For 15 crystals that contain arsenic, the maximum atomic spin moments were calculated in VASP at the PBEsol level and are listed below. Mean atomic mass in the table comes from the chemical formula, not from the calculations.

| crystal | mean atomic mass (u) | max. spin moment of an atom (μB) |
|---|---|---|
| SrCo2As2 (I4/mmm) | 71.07 | 0.4 |
| HoAs (rock salt) | 119.93 | 3.7 |
| EuZn2As2 (P-3m1) | 86.51 | 6.6 |
| BaMoAsPO8 (Cm) | 38.93 | 1.6 |
| VPb2AsO6 (P4/mmm) | 63.63 | 1.0 |
| ErMn2AlAs (I4mm) | 75.81 | 2.4 |
| Mn2AsP (P2_1/c) | 53.94 | 1.6 |
| CoAs2O6 (P-31m) | 33.86 | 2.6 |
| VMnAs2Br2 (Pm) | 69.26 | 2.9 |
| GdAs (NiAs type) | 116.09 | 6.8 |
| Mn3Ru3AsP2 (P-6) | 67.21 | 3.4 |
| BaMnAsF (P4/nmm) | 71.55 | 3.4 |
| YCrAsS (P4/nmm) | 61.97 | 2.9 |
| NiAsO3 (R-3c) | 36.32 | 1.2 |
| MnCd3As2I2 (P3m1) | 99.48 | 4.2 |

The largest maximum atomic spin moment in the table belongs to GdAs (6.8 μB), the smallest to SrCo2As2 (0.4 μB). As a general tendency, a higher mean atomic mass goes with a larger maximum atomic spin moment in this table. One exception: SrCo2As2 has the higher mean atomic mass (71.07 u against 33.86 u for CoAs2O6), yet its maximum atomic spin moment (0.4 μB) is smaller than that of CoAs2O6 (2.6 μB). Another departure from the trend involves ErMn2AlAs and Mn3Ru3AsP2. Although the mean atomic mass of ErMn2AlAs is higher (75.81 u versus 67.21 u), its maximum atomic spin moment of 2.4 μB is smaller than the value of 3.4 μB for Mn3Ru3AsP2. Similar mean atomic mass does not guarantee similar maximum atomic spin moment: SrCo2As2 (71.07 u, 0.4 μB) and BaMnAsF (71.55 u, 3.4 μB) are a case in point.